Using UPET 0.3.1 with PET-OMat-S, we calculated the density and mean nearest-neighbour distance for 11 crystals of space group I4/mmm that contain cobalt. The table shows what came out. The column with the mean atomic mass needs no calculation, since the formula fixes it.

| crystal | mean atomic mass (u) | density (g/cm³) | mean nearest-neighbour distance (Å) |
|---|---|---|---|
| NdCo2Ge2 | 81 | 8.12 | 2.512 |
| Fe6Co4NiPd | 61 | 8.57 | 2.473 |
| RbCo2As2 | 71 | 5.61 | 2.557 |
| SrCo2Ge2 | 70 | 6.51 | 2.524 |
| FeCo2Pd | 70 | 9.44 | 2.591 |
| CsCo2As2 | 80 | 6.02 | 2.584 |
| AlCo2Cu2 | 54 | 7.82 | 2.454 |
| CaCo2Si2 | 43 | 4.73 | 2.429 |
| MnFe6Co | 56 | 8.20 | 2.453 |
| Co3Cu | 60 | 8.99 | 2.499 |
| KCo2As2 | 61 | 5.17 | 2.530 |

The mean nearest-neighbour distance spans from 2.429 Å for CaCo2Si2 to 2.591 Å for FeCo2Pd. Crystals with a higher mean atomic mass mostly have a larger mean nearest-neighbour distance as well. NdCo2Ge2 and FeCo2Pd go against this. Although NdCo2Ge2 has the higher mean atomic mass of the two, 81 u against 70 u, its mean nearest-neighbour distance is smaller, 2.512 Å against 2.591 Å. The series KCo2As2 2.530 Å, RbCo2As2 2.557 Å, CsCo2As2 2.584 Å swaps one element for the next one down its group, and each step raises the mean nearest-neighbour distance.